Tabulated formation energy, minimum direct gap and mean nearest-neighbour distance for crystals of space group C2/m that contain oxygen

The table that follows gives calculated values of formation energy, minimum direct gap and mean nearest-neighbour distance for 9 crystals of space group C2/m that contain oxygen. All calculations were run in the unnamed code with r2SCAN.

| crystal | formation energy (eV/atom) | minimum direct gap (eV) | mean nearest-neighbour distance (Å) |
|---|---|---|---|
| MgBi2O6 | -1.197 | 0.4 | 2.021 |
| Cu2Ag2TeO6 | -0.710 | 1.3 | 1.987 |
| Na2LiRh3O6 | -1.362 | 1.9 | 2.117 |
| Ce3TiO8 | -3.453 | 2.0 | 2.188 |
| Ba2Cu2O3 | -1.836 | 2.4 | 1.991 |
| V2Cd2O7 | -2.172 | 3.1 | 1.802 |
| Ba2YTaO6 | -3.481 | 4.1 | 2.181 |
| LaYO3 | -3.736 | 4.4 | 2.288 |
| MgSiO3 | -3.027 | 5.8 | 1.695 |

Where the minimum direct gap is larger, the formation energy is usually lower. The tendency is not without exceptions. Thus V2Cd2O7 has a larger minimum direct gap than Ce3TiO8 (3.1 eV against 2.0 eV), yet its formation energy is higher: -2.172 eV/atom compared with -3.453 eV/atom.